Using VASP with r2SCAN, we calculated the densities of 17 crystals that contain tin. The table summarises these values. We should keep in mind that the mean atomic mass comes from the formula alone, not from the calculations.

| crystal | structure | density (g/cm³) | mean atomic mass (u) |
|---|---|---|---|
| Sn2Pb3S5 | C2/m | 6.550 | 101.9 |
| Si2SnN4 | Imma | 5.551 | 33.0 |
| HfSnS4 | P-42_1m | 5.146 | 70.9 |
| CuAgSnBi | P3m1 | 9.241 | 124.8 |
| BaSnF6 | R-3m | 5.090 | 46.3 |
| Si3SnC2 | Cm | 3.920 | 37.8 |
| NaSn3 | Cu3Au type | 6.025 | 94.8 |
| SnSiO4 | P6_3mc | 2.620 | 35.1 |
| Sn2SeS | Pmm2 | 5.439 | 87.1 |
| CdCu4HgSn2Te8 | Amm2 | 6.255 | 114.1 |
| Sn3PbSeS3 | Immm | 5.955 | 92.3 |
| In2AuSn2Sb | R3m | 7.846 | 131.0 |
| AlAgSnTe4 | I-4 | 5.339 | 109.1 |
| Ba4SnPb3S8 | P1 | 5.204 | 96.6 |
| Cu3Pd3Sn2 | R-3m | 10.293 | 93.4 |
| CoSnPb | Ima2 | 10.985 | 128.3 |
| Cd2GeSnAs4 | P1 | 5.473 | 89.5 |

Crystals with a higher density mostly have a higher mean atomic mass as well, although this is a tendency rather than a strict rule. Compare Si2SnN4 with HfSnS4. Although the density of Si2SnN4 (5.551 g/cm³) is higher than that of HfSnS4 (5.146 g/cm³), the mean atomic mass of Si2SnN4 (33.0 u) is lower than that of HfSnS4 (70.9 u). Why is HfSnS4 less dense than Si2SnN4 when its atoms are heavier? Density is the mean atomic mass over the volume per atom, and the volume per atom of HfSnS4 is 22.882 Å³, against 9.868 Å³ for Si2SnN4. The larger volume fully accounts for the lower density. A similar case involves Sn3PbSeS3 and AlAgSnTe4. Comparing the two, Sn3PbSeS3 has the higher density at 5.955 g/cm³, whereas AlAgSnTe4 has 5.339 g/cm³. Even so, the mean atomic mass of Sn3PbSeS3 is lower than that of AlAgSnTe4, 92.3 u against 109.1 u. Although the atoms in AlAgSnTe4 are heavier than in Sn3PbSeS3, the crystal of AlAgSnTe4 is less dense. The volumes per atom explain this completely: 33.944 Å³ for AlAgSnTe4 and 25.741 Å³ for Sn3PbSeS3. Since density depends only on mass and volume per atom, the larger volume decides the matter.